### Crystals that contain bromine: effective electron mass, refractive index and band gap

We report effective electron mass, refractive index and band gap of 7 crystals that contain bromine, all computed with r2SCAN using the unnamed plane-wave code.

```
crystal             electron mass (mₑ)  long-wavelength refractive index  band gap (eV)
Bi4I3BrO4 (Pm)                    0.71                               2.5           2.31
Cs3Bi2Br9 (P-3m1)                 0.42                               1.9           2.88
AcBr3 (P6_3/m)                    0.80                               1.9           4.62
CsCaBr3 (P6_3/mmc)                0.71                               1.7           4.81
Ac4BrCl3O4 (I4mm)                 0.52                               2.0           4.86
RbBr (rock salt)                  0.39                               1.6           4.89
CsBr (CsCl type)                  0.32                               1.7           5.19
```

Crystals with a larger band gap mostly have a lower refractive index. One departure: Ac4BrCl3O4 exceeds Cs3Bi2Br9 in band gap (4.86 eV against 2.88 eV), while its refractive index of 2.0 is higher than the 1.9 of Cs3Bi2Br9. The band gap ranges from 2.31 eV for Bi4I3BrO4 to 5.19 eV for CsBr.